### Crystals that contain nitrogen compared by formation energy and effective electron mass

In this section we look at 15 crystals that contain nitrogen, whose formation energy and effective electron mass were calculated with PBEsol in VASP 6.6.1 and are given in the table below.

| crystal | structure | formation energy (eV/atom) | electron mass (mₑ) |
|---|---|---|---|
| Si3Ge3N8 | P-6 | -0.727 | 0.4 |
| GePN3 | Amm2 | -0.284 | 0.4 |
| YSc2In3N6 | P3m1 | -0.913 | 0.5 |
| Al2Ga5InN8 | I-4m2 | -0.731 | 0.2 |
| Sc6AlGaN8 | C2 | -1.701 | 0.3 |
| YScAlGaN4 | Pm | -1.302 | 0.3 |
| YGa4InN6 | P3m1 | -0.570 | 0.1 |
| Y6Sc4GaInN12 | C2/m | -1.542 | 0.2 |
| Zr3Hf3N8 | R-3m | -1.737 | 0.2 |
| BeAl2SiN4 | I-42m | -1.399 | 0.4 |
| YAl2InN4 | I-4m2 | -0.922 | 0.2 |
| HfGe5N8 | I-4 | -0.345 | 0.2 |
| Y4N3F3 | C2 | -2.543 | 0.6 |
| HfSi2N4 | Imma | -1.086 | 0.4 |
| Li9P2N | R-3m | -0.488 | 0.4 |

The formation energy does not appear to follow the effective electron mass in any clear way across this table. In the table, GePN3 has the highest formation energy and Y4N3F3 the lowest, with values of -0.284 eV/atom and -2.543 eV/atom respectively.

Calculations of this type leave open whether all the crystals listed can be made, and some of them have so far existed only on paper.